# Calculated mean nearest-neighbour distance and band gap of sheets that contain germanium

Listed below are 11 sheets that contain germanium with their mean nearest-neighbour distance and band gap. These are calculated values, obtained with PBE+D3(BJ) in CP2K 2026.2.

| crystal | form | mean nearest-neighbour distance (Å) | band gap (eV) |
|---|---|---|---|
| GeC | single layer | 1.87 | 2.10 |
| Ge3SnC4 | single layer | 1.90 | 2.07 |
| CdGeCl6 | 2 layers | 2.38 | 2.34 |
| SiGeSe2S2 | single layer | 2.40 | 0.00 |
| GeAsSe | single layer | 2.41 | 1.89 |
| GeSnS4 | single layer | 2.47 | 0.99 |
| GeSnSe2S2 | single layer | 2.53 | 0.42 |
| GePbSe2S2 | single layer | 2.54 | 0.00 |
| GaTlGe2Te2 | single layer | 2.62 | 0.00 |
| GeSnSe4 | single layer | 2.63 | 0.26 |
| GeSnTe4 | single layer | 2.87 | 0.00 |

There is a general tendency for the band gap to be smaller where the mean nearest-neighbour distance is larger. This does not hold for GeSnSe2S2 and SiGeSe2S2. The mean nearest-neighbour distance of GeSnSe2S2 is larger, at 2.53 Å against 2.40 Å, but its band gap is larger, at 0.42 eV against 0.00 eV.

The tendency does not hold for GeSnSe4 and GePbSe2S2 either. Of these two, GeSnSe4 has the larger mean nearest-neighbour distance (2.63 Å versus 2.54 Å), and yet its band gap of 0.26 eV is larger than that of GePbSe2S2, which is 0.00 eV. The mean nearest-neighbour distance is 2.40 Å for SiGeSe2S2 and 2.41 Å for GeAsSe, practically the same. The band gap, by contrast, is 0.00 eV and 1.89 eV respectively.